For 10 crystals of three elements, we calculated the minimum direct gap, volume per atom and density with AM05, using SIESTA, and the results are collected in the table below. The mean atomic mass listed here is fixed by the formula and is therefore not an outcome of the calculations.

| crystal | structure | mean atomic mass (u) | minimum direct gap (eV) | volume per atom (Å³) | density (g/cm³) |
|---|---|---|---|---|---|
| Pb4IBr7 | Cm | 126.3 | 2.655 | 38.5 | 5.44 |
| KInTe2 | I4/mcm | 102.3 | 1.141 | 34.9 | 4.86 |
| AlGa2Sb3 | I-4m2 | 88.6 | 0.371 | 29.4 | 5.01 |
| BaClF | P4/nmm | 63.9 | 5.814 | 23.4 | 4.53 |
| Al4GaP5 | I-4m2 | 33.3 | 1.581 | 20.6 | 2.67 |
| Al5AgS8 | F-43m | 35.7 | 1.313 | 18.6 | 3.19 |
| TiSF2 | P4/mmm | 29.5 | 0.191 | 17.6 | 2.79 |
| Sc2InN3 | I-4m2 | 41.1 | 1.966 | 14.8 | 4.62 |
| Ca3CdF8 | Cmmm | 32.1 | 5.280 | 13.5 | 3.94 |
| CdTiO3 | R-3 | 41.7 | 3.101 | 11.9 | 5.83 |

Of all the entries, Pb4IBr7 reaches the largest volume per atom, 38.5 Å³, whereas CdTiO3 shows the smallest, 11.9 Å³. As a rule, though not without exceptions, a higher mean atomic mass goes along with a larger volume per atom in this set. Compare CdTiO3 with Al4GaP5. The mean atomic mass is higher for CdTiO3 (41.7 u against 33.3 u), but the volume per atom of CdTiO3 is smaller (11.9 Å³ against 20.6 Å³).